Using the unnamed code at the PBE level, the density and volume per atom were computed for 15 crystals that contain sulfur, and the table below reports them. While the other values are calculated, the mean atomic mass is simply obtained from the chemical formula. Because PBE usually gives slightly larger volumes than measured, the densities obtained with it are slightly too low.

| crystal | structure | density (g/cm³) | mean atomic mass (u) | volume per atom (Å³) |
|---|---|---|---|---|
| HfGa2SeS2 | P-6m2 | 4.56 | 77 | 28.0 |
| Zn2SeS | P4/mmm | 5.22 | 60 | 19.2 |
| ZnCdTeS4 | P3m1 | 4.50 | 62 | 22.8 |
| Cd2S | Cmcm | 6.28 | 86 | 22.6 |
| RbTlS | R3m | 4.79 | 107 | 37.2 |
| TiInS3 | P6/mmm | 2.95 | 52 | 29.2 |
| SnPb5S6 | P-3m1 | 6.96 | 112 | 26.8 |
| ZnCd2S3 | P4mm | 4.25 | 64 | 25.2 |
| Hf2S | P6_3/mmc | 11.01 | 130 | 19.6 |
| Cd3SeS2 | P3m1 | 4.88 | 80 | 27.2 |
| TeS2F2 | P6mm | 2.97 | 46 | 25.7 |
| BeS2 | Pn-3m | 2.36 | 24 | 17.1 |
| ZnCd3Se2S2 | Fmm2 | 4.95 | 78 | 26.2 |
| BaS | I4mm | 4.24 | 85 | 33.2 |
| Mg3ZnS4 | P-4m2 | 2.47 | 33 | 22.4 |

Looking at the density column, Hf2S stands at the top with 11.01 g/cm³, whereas BeS2, at 2.36 g/cm³, has the lowest density of the table. For most pairs of crystals in the table, the one whose mean atomic mass is higher also has the higher density. The tendency does not hold for BaS and Zn2SeS. Here the crystal with the higher mean atomic mass is BaS (85 u against 60 u), but the density of BaS (4.24 g/cm³) is lower than that of Zn2SeS (5.22 g/cm³). With a volume per atom of 33.2 Å³ against 19.2 Å³, the atoms of BaS take up more room than those of Zn2SeS. As density is the mean atomic mass divided by this volume, it is this difference that makes BaS the less dense crystal despite its heavier atoms.